Crystals of three elements: mean nearest-neighbour distance, minimum optical phonon frequency and maximum zone-centre phonon frequency without LO shift

The mean nearest-neighbour distance, minimum optical phonon frequency and maximum zone-centre phonon frequency without LO shift listed here for 12 crystals of three elements are calculated values. We obtained them with PBE in VASP 6.6.1.

\begin{tabular}{lrrr}
\hline
crystal & mean nearest-neighbour distance (Å) & min. optical phonon at Γ (cm⁻¹) & max. phonon at Γ, no LO shift (cm⁻¹) \\
\hline
Ti3CN2 (P-3m1) & 2.1278 & 168.42 & 642 \\
LuClO (P4/nmm) & 2.4719 & 53.79 & 573 \\
Si3Ge4Sn (Amm2) & 2.4510 & 40.64 & 379 \\
ZnCd2S3 (Imm2) & 2.4300 & 55.39 & 298 \\
In2Ni3Sb2 (C2/m) & 2.6305 & 85.24 & 211 \\
Hf3CN2 (P-3m1) & 2.2690 & 97.96 & 596 \\
GaAlSb2 (Pmc2\_1) & 2.6890 & 42.06 & 309 \\
Cs2IBr (P4/mmm) & 3.8962 & 30.76 & 73 \\
Ti2CdHg (Heusler) & 2.9064 & 105.41 & 197 \\
Mg5SeS4 (R3m) & 2.4740 & 43.35 & 395 \\
FeCo2Pt (Heusler) & 2.5426 & 164.17 & 193 \\
Li2AuP (Cmcm) & 2.4749 & -59.24 & 421 \\
\hline
\end{tabular}

Of the crystals listed, Cs2IBr has the largest mean nearest-neighbour distance (3.8962 Å) and Ti3CN2 the smallest (2.1278 Å). As a rule, the mean nearest-neighbour distance is smaller where the maximum zone-centre phonon frequency without LO shift is higher. This is a tendency, not a strict law.

Compare Li2AuP with ZnCd2S3. Although Li2AuP has the higher maximum zone-centre phonon frequency without LO shift (421 cm⁻¹, against 298 cm⁻¹), its mean nearest-neighbour distance of 2.4749 Å is larger than the 2.4300 Å of ZnCd2S3. Likewise, the maximum zone-centre phonon frequency without LO shift of GaAlSb2 (309 cm⁻¹) is higher than the maximum zone-centre phonon frequency without LO shift of FeCo2Pt (193 cm⁻¹), whereas the mean nearest-neighbour distance of GaAlSb2 (2.6890 Å) is larger than that of FeCo2Pt (2.5426 Å).

Negative entries in the phonon frequency table are how we record imaginary frequencies. An imaginary frequency means the structure is not stable in this form.